**Computed Debye temperature, shear modulus and maximum zone-centre phonon frequency without LO shift of crystals of space group Cm**

Listed below are 14 crystals of space group Cm. For each, the Debye temperature, shear modulus and maximum zone-centre phonon frequency without LO shift were obtained by calculation with SevenNet-0 in SevenNet.

| crystal | elastic Debye temperature (K) | shear modulus (GPa) | max. phonon at Γ, no LO shift (cm⁻¹) |
|---|---|---|---|
| Ga2Se2S | 208 | 14.86 | 279.05 |
| ZnCd4HgS6 | 204 | 15.82 | 283.43 |
| Al2Se2S | 266 | 18.21 | 389.65 |
| Si2Ge2Sn | 249 | 20.30 | 393.80 |
| ScAlGaInS6 | 295 | 21.21 | 362.38 |
| Al2CuPt | 243 | 27.71 | 350.87 |
| Zr2HfNbO8 | 311 | 28.12 | 624.52 |
| NbSiC2 | 377 | 33.13 | 811.07 |
| Mg5SnO6 | 438 | 33.99 | 611.42 |
| Y3Al3In2N8 | 389 | 39.32 | 703.13 |
| LuScTa2O8 | 360 | 46.42 | 912.85 |
| Zn2Al3GaO8 | 537 | 57.33 | 786.83 |
| NbSi7C8 | 779 | 99.32 | 833.32 |
| NbW2CN2 | 460 | 119.29 | 591.19 |

With respect to the Debye temperature, the extremes are NbSi7C8 at 779 K and ZnCd4HgS6 at 204 K. Crystals with a higher Debye temperature tend to have a higher shear modulus as well. Of Al2Se2S and Al2CuPt, it is Al2Se2S that has the higher Debye temperature (266 K, against 243 K for Al2CuPt). Its shear modulus, however, is lower: 18.21 GPa against 27.71 GPa. Averaged over the 3 crystals that contain carbon, the Debye temperature is 539 K, compared with 318 K for the others.